**Minimum optical phonon frequency and maximum zone-centre phonon frequency without LO shift across crystals that contain tin**

Here we have 12 crystals that contain tin, and the table gives their minimum optical phonon frequency and maximum zone-centre phonon frequency without LO shift as we calculate them with PET-OMat-S in UPET.

```
crystal            min. optical phonon at Γ (cm⁻¹)  max. phonon at Γ, no LO shift (cm⁻¹)
CuAgPdSn (F-43m)                            102.24                                 153.1
MgScGaSnN4 (Pm)                             100.70                                 649.2
Si14GeSn (P-4m2)                             91.76                                 485.2
Si6GeSn (R3m)                                86.73                                 468.6
Si9SnC2 (Cm)                                 67.82                                 711.5
TiSn3S8 (R-3m)                               35.59                                 317.0
InCuAg4Sn2 (Pm)                              34.42                                 148.7
Cu2Au2SnSb (I4mm)                            26.72                                 163.7
Ge13Sn3 (P3m1)                               25.34                                 262.5
InAg9Sn2 (P-6m2)                             10.26                                 150.8
SnPb4Te3S2 (C2/m)                           -65.58                                 161.8
ZrSn2N4 (Pm)                                -66.86                                 767.0
```

Sorting by maximum zone-centre phonon frequency without LO shift doesn't sort the crystals by minimum optical phonon frequency in any clear way. We get a mean minimum optical phonon frequency of 82.10 cm⁻¹ for the 3 crystals that contain silicon and 22.54 cm⁻¹ for all the others. Look at the phonon frequencies in this table. A negative number here stands for an imaginary frequency, and that tells us the structure is not stable in this form.